**Table of effective electron mass and band gap for crystals of four elements**

The table below lists 9 crystals of four elements with their effective electron mass and band gap, all calculated with PW91 in GPAW 26.7.0. The crystal structures used here had been relaxed beforehand with r2SCAN.

| crystal | structure | electron mass (mₑ) | band gap (eV) |
|---|---|---|---|
| Zn4Cd4Te5Se3 | Pm | 0.066 | 0.58 |
| MgZnCd4S6 | P3m1 | 0.160 | 1.37 |
| AlGa2InP4 | Amm2 | 0.198 | 1.36 |
| Na2YAgBr6 | Fm-3m | 0.368 | 2.49 |
| TiSn2Pb3O9 | Pm | 0.434 | 1.77 |
| AlInB2P4 | Amm2 | 0.527 | 0.53 |
| BaCaHf2O6 | I4mm | 0.591 | 3.69 |
| Si2GeSnO8 | P1 | 0.684 | 3.16 |
| Cs2SrV4O12 | P4/mmm | 2.287 | 2.60 |

There is a general tendency for the effective electron mass to be larger in crystals whose band gap is larger. Not every pair follows this. Although MgZnCd4S6 has a larger band gap than AlInB2P4 (1.37 eV against 0.53 eV), its effective electron mass is smaller (0.160 mₑ against 0.527 mₑ). BaCaHf2O6 and Cs2SrV4O12 form a further exception. The band gap of BaCaHf2O6 is larger (3.69 eV against 2.60 eV for Cs2SrV4O12), while the effective electron mass of BaCaHf2O6 is smaller, with 0.591 mₑ against 2.287 mₑ.